Computed shear modulus, density and transverse speed of sound of selected crystals of space group Cm

The 6 crystals of space group Cm in the following table were each treated with PET-OMat-S in UPET, and the table shows the calculated shear modulus, density and transverse speed of sound.

```
crystal,shear modulus (GPa),density (g/cm³),transverse speed of sound (km/s)
Co3RhRu,110,10.568,3.2
Nb3CrC2,88,7.402,3.4
Ta2MnFeO8,59,6.291,3.1
Al2InB3SbAs5,47,4.761,3.1
Mg4BeCdTe6,14,4.182,1.9
Cd2Hg3Te4Se,14,6.647,1.4
```

Of the crystals in the table, Nb3CrC2 has the highest transverse speed of sound (3.4 km/s) and Cd2Hg3Te4Se the lowest transverse speed of sound (1.4 km/s). Crystals with a higher transverse speed of sound tend to have a higher shear modulus as well, although the trend is not perfect. Nb3CrC2 and Co3RhRu go against this tendency. The transverse speed of sound is higher for Nb3CrC2 (3.4 km/s) than for Co3RhRu (3.2 km/s), whereas the shear modulus of Nb3CrC2, 88 GPa, is lower than that of Co3RhRu, 110 GPa.